### Computed electron affinity and minimum direct gap of selected films with (110) faces that contain sulfur

The calculations used PBE as implemented in CP2K. They were carried out for 15 films with (110) faces that contain sulfur. The table gives the resulting electron affinity and minimum direct gap. The calculations used structures relaxed earlier with PBEsol.

| crystal | crystal structure | film | electron affinity (eV) | minimum direct gap (eV) |
|---|---|---|---|---|
| PdPtS2(110) | Pmm2 | 12.1 Å | 5.080 | 0.2 |
| Cs2Pt3Se2S2(110) | Fmm2 | 5.6 Å | 3.061 | 0.3 |
| CsRbPt3S4(110) | Fmm2 | 5.5 Å | 3.067 | 0.3 |
| ReMoTe2S2(110) | Imm2 | 10.0 Å | 4.508 | 0.3 |
| Sn3TeSe3S2(110) | – | 8 Å, Te at the surface | 5.062 | 0.4 |
| Pb5TeS4(110) | I4/m | 20.1 Å | 3.641 | 0.6 |
| Sn3Se3S2O(110) | – | 8 Å, O at the surface | 5.303 | 0.7 |
| SnSeS(110) | – | 8 Å, S at the surface | 5.226 | 0.7 |
| Pb4TeSe2S(110) | P4mm | 12.3 Å | 3.663 | 0.7 |
| HfSnS4(110) | Imma | 10.2 Å | 5.196 | 1.1 |
| HgS(110) | zinc blende | 4.2 Å | 4.253 | 1.3 |
| CuBS2(110) | I-42d | 3.5 Å | 3.704 | 2.2 |
| KInS2(110) | I-42d | 10.1 Å | 3.115 | 2.2 |
| SiS2(110) | I-42d | 9.7 Å | 4.279 | 2.5 |
| ZnS(110) | zinc blende | 9.5 Å | 3.550 | 2.5 |

The electron affinity ranges from 3.061 eV for Cs2Pt3Se2S2(110) to 5.303 eV for Sn3Se3S2O(110). In this table, the electron affinity does not follow the minimum direct gap in any clear way. The mean electron affinity is 5.197 eV for the 4 crystals that contain tin. For the rest it is 3.811 eV.